**Crystals of three elements: densities of states near the Fermi level**

Here are 9 crystals of three elements. The columns show densities of states near the Fermi level. These are calculated values. The method is r2SCAN, and the program is VASP. The geometries were not relaxed in this step. They had been relaxed with PBEsol before. The mean atomic mass is not a calculated result. It follows from the formula.

| crystal | DOS within 0.2 eV of the Fermi level (states/eV per atom) | mean atomic mass (u) |
|---|---|---|
| HfSnS4 (Cmmm) | 0.031 | 71 |
| CuAuSn2 (Imm2) | 0.290 | 124 |
| MoCS (Cmc2_1) | 0.196 | 47 |
| HfTiSi (Cmcm) | 1.153 | 85 |
| SrFe2As2 (I4/mmm) | 0.533 | 70 |
| La2PtSi6 (Amm2) | 0.324 | 71 |
| Sc3Te3N (P-62m) | 0.048 | 76 |
| SrRuO3 (Cmcm) | 0.487 | 47 |
| WSiC2 (Pmn2_1) | 0.440 | 59 |

In this set, the density of states near the Fermi level does not follow the mean atomic mass in any clear way. HfTiSi has the highest density of states near the Fermi level in the table, at 1.153 states/eV per atom. HfSnS4 has the lowest, at 0.031 states/eV per atom.